Calculated values of maximum atomic spin moment and density of states near the Fermi level for point defects in crystals that contain oxygen

The table lists the maximum atomic spin moment and density of states near the Fermi level of 7 point defects in crystals that contain oxygen, which we calculate with HSE06 in the unnamed code. Before these calculations, r2SCAN relaxes all crystal structures.

```
crystal    crystal structure                               defect  max. spin moment of an atom (μB)  DOS within 0.4 eV of the Fermi level (states/eV per atom)
VO2                 P4_2/mnm           Rh-doped, cell of 24 atoms                              1.13                                                       0.07
ScMnAsO               P4/nmm    Sc interstitial, cell of 33 atoms                              4.10                                                       0.21
SrCuO2                P4/mmm           Cr-doped, cell of 32 atoms                              3.06                                                       0.00
Al2NiO4               spinel           Zn-doped, cell of 56 atoms                              1.91                                                       0.05
CaRuPb2O6                R-3         Pb vacancy, cell of 29 atoms                              1.53                                                       0.13
Ni3O8                    R-3            S-doped, cell of 33 atoms                              1.60                                                       0.14
Sr2AlMoO6              Fm-3m  Al-on-Mo antisite, cell of 40 atoms                              0.23                                                       0.11
```

No clear tendency connects maximum atomic spin moment and density of states near the Fermi level in the table. The maximum atomic spin moment ranges from 0.23 μB for the Al-on-Mo antisite in Sr2AlMoO6 to 4.10 μB for the Sc interstitial in ScMnAsO.